Below are 10 crystals of three elements. Their densities of states near the Fermi level come from calculations with PBE in GPAW. The structures used here come from an earlier relaxation with PBEsol. The mean atomic mass is not a calculated result. It follows from the formula.

```
crystal    structure  DOS within 0.2 eV of the Fermi level (states/eV per atom)  mean atomic mass (u)
K2MoCl6        Fm-3m                                                       0.56                  43.0
MnAlNi2      Heusler                                                       0.67                  49.8
HfWO4         P4/mmm                                                       0.67                  71.1
AlCo4W         F-43m                                                       1.32                  74.4
TiPdGe         P-62m                                                       0.49                  75.6
Nb2W2C3       I4/mmm                                                       0.50                  84.2
Cu3Sn2Bi3       Pmm2                                                       0.40                 131.9
Hf2AgSb3       P-4m2                                                       0.47                 138.4
NbW2Mo          Cmm2                                                       0.42                 139.1
AgAu2Ge        P-6m2                                                       0.44                 143.6
```

In the table, the density of states near the Fermi level ranges from 0.40 states/eV per atom for Cu3Sn2Bi3 to 1.32 states/eV per atom for AlCo4W. So AlCo4W has the highest density of states near the Fermi level and Cu3Sn2Bi3 the lowest density of states near the Fermi level. The mean atomic mass and the density of states near the Fermi level tend to move in opposite directions. A crystal with a higher mean atomic mass usually has a lower density of states near the Fermi level. The trend does not hold for AlCo4W and K2MoCl6. AlCo4W has a mean atomic mass of 74.4 u and K2MoCl6 one of 43.0 u. Still, the density of states near the Fermi level of AlCo4W is higher: 1.32 states/eV per atom against 0.56 states/eV per atom.